Estimated Vickers hardness, volume per atom and formation energy across crystals that contain germanium

We calculated estimated Vickers hardness, volume per atom and formation energy for 17 crystals that contain germanium with LDA, using CP2K. The table gives the results.

```
crystal           estimated Vickers hardness (GPa)  volume per atom (Å³)  formation energy (eV/atom)
GeSn5C6 (P31m)                                17.4                14.534                       0.770
Ge5Sn2C (R3m)                                  7.5                21.384                       0.344
Si6GeSn5 (Cm)                                  5.1                26.655                       0.214
Si4GeSn3 (Cm)                                  5.8                24.413                       0.169
Si4GeSn3 (P2)                                  6.7                24.356                       0.125
Si3GeSn2 (Imm2)                                6.7                23.864                       0.114
Si5GeSn2 (Amm2)                                7.7                22.792                       0.088
SiGe4Sn5 (Cm)                                  5.7                26.765                       0.067
Si3Ge5Sn2 (Imm2)                               7.7                22.965                       0.055
Ge3Sn (P-4m2)                                  6.5                24.516                       0.049
Ge4Sn (I-4m2)                                  6.7                23.964                       0.043
Si4Ge5Sn (I-4)                                 8.6                21.712                       0.035
SiGe (P-6m2)                                   9.3                20.582                       0.028
Si3Ge (P3m1)                                   9.6                20.049                       0.023
Si3Ge5 (P-43m)                                 9.1                20.882                       0.016
Si5Ge (P3m1)                                   9.7                19.897                       0.007
Si3Ge3N8 (R3)                                 19.9                10.134                      -0.909
```

Si3Ge3N8 has the highest estimated Vickers hardness in the table, 19.9 GPa. The lowest estimated Vickers hardness, 5.1 GPa, belongs to Si6GeSn5. The volume per atom and the estimated Vickers hardness largely run against each other: a larger volume per atom usually comes with a lower estimated Vickers hardness.

Si5GeSn2 departs from this. Its volume per atom is larger than that of Ge5Sn2C (22.792 Å³ against 21.384 Å³), yet its estimated Vickers hardness is higher (7.7 GPa against 7.5 GPa). The mean estimated Vickers hardness is 7.7 GPa for the 12 crystals that contain tin and 11.5 GPa for the remainder.